Calculated ionisation energy and minimum direct gap of films with (10-10) faces

The table below lists the ionisation energy and minimum direct gap of 14 films with (10-10) faces, all calculated with HSE06@PBE in GPAW 26.7.0. Before any of these values were calculated, the structures were relaxed using PBEsol.

```
crystal          crystal structure                     film  ionisation energy (eV)  minimum direct gap (eV)
BN(10-10)                 wurtzite                   11.0 Å                     7.3                    6.223
BaCl2(10-10)                 P-62m                   20.8 Å                     7.8                    5.932
SiC(10-10)                wurtzite         13.3 Å, H-capped                     5.5                    3.969
MgTe(10-10)                 P6_3mc                    3.9 Å                     6.3                    3.646
MgSe(10-10)               wurtzite                   11.0 Å                     6.9                    3.589
Zn2CdSe3(10-10)             P6_3mc                    3.5 Å                     6.2                    2.854
GaN(10-10)                wurtzite                    8.3 Å                     6.5                    2.834
ZnSe(10-10)               wurtzite                   10.3 Å                     6.3                    2.725
GaAs(10-10)               wurtzite                    3.5 Å                     5.7                    2.544
GaInS3(10-10)                  R32                    7.4 Å                     7.0                    2.430
Zn4TeSe3(10-10)                  –  14 Å, Te at the surface                     5.4                    1.867
CdHgS2(10-10)               P6_3mc                   10.8 Å                     6.2                    1.494
Si(10-10)                 P6_3/mmc          9.9 Å, H-capped                     4.9                    1.414
BaNaP(10-10)                 P-62m                    6.8 Å                     3.0                    1.114
```

On the whole, crystals with a larger minimum direct gap also have a higher ionisation energy, though the rule is not strict. One pair that breaks the pattern is SiC(10-10) and GaInS3(10-10). Although SiC(10-10) has a larger minimum direct gap (3.969 eV, compared with 2.430 eV for GaInS3(10-10)), its ionisation energy is lower (5.5 eV, compared with 7.0 eV).